Notes on crystals of four elements: minimum direct gap, volume per atom and effective electron mass

The table lists 8 crystals of four elements with their minimum direct gap, volume per atom and effective electron mass. All values were calculated with PBEsol in VASP 6.6.1.

\begin{tabular}{lrrrr}
\hline
crystal & structure & minimum direct gap (eV) & volume per atom (Å³) & electron mass (mₑ) \\
\hline
HfSiN2O & Cm & 3.10 & 14.1 & 0.966 \\
K2LiInCl6 & P4/mmm & 1.66 & 26.5 & 0.587 \\
Si3Ge2PbN8 & Pm & 1.47 & 12.1 & 0.435 \\
LaInTeO & R3m & 1.61 & 25.5 & 0.366 \\
LaYGa2O6 & P3m1 & 1.44 & 12.2 & 0.320 \\
LiScPb2O6 & P-31m & 1.57 & 12.6 & 0.309 \\
CsYSn2O6 & I-42m & 1.00 & 13.5 & 0.281 \\
Sr2GaSbO6 & Fm-3m & 1.02 & 12.2 & 0.194 \\
\hline
\end{tabular}

Crystals with a larger minimum direct gap tend to have a larger effective electron mass as well. The rule is not strict. LaInTeO is an exception. Its minimum direct gap is larger than that of Si3Ge2PbN8 (1.61 eV against 1.47 eV). Yet its effective electron mass, 0.366 mₑ, is smaller than that of Si3Ge2PbN8, 0.435 mₑ. The effective electron mass reaches its maximum for HfSiN2O and its minimum for Sr2GaSbO6. The two values are 0.966 mₑ and 0.194 mₑ.